For 6 crystals that contain oxygen, the effective electron mass and minimum direct gap given below were calculated with HISS+SOC in the unnamed code. The calculations rest on structures relaxed earlier with HSE06. The mean atomic mass is not a calculated result but follows directly from the chemical formula.

| crystal | electron mass (mₑ) | minimum direct gap (eV) | mean atomic mass (u) |
|---|---|---|---|
| Ba3Lu2O6 (I4/mmm) | 1.1 | 4.5 | 78 |
| Bi2SeO6 (Ccce) | 0.6 | 3.6 | 66 |
| CdSnO3 (R3c) | 0.2 | 3.6 | 56 |
| TaGaO4 (P2/c) | 0.9 | 6.3 | 52 |
| BaTiO3 (Amm2) | 0.8 | 5.1 | 47 |
| ScZrTaO6 (P4_2nm) | 1.6 | 5.9 | 46 |

Crystals with a larger minimum direct gap tend to have a larger effective electron mass as well. The trend does not hold for TaGaO4 relative to Ba3Lu2O6. The minimum direct gap is larger for TaGaO4 (6.3 eV) than for Ba3Lu2O6 (4.5 eV), while the effective electron mass is smaller for TaGaO4 (0.9 mₑ) than for Ba3Lu2O6 (1.1 mₑ).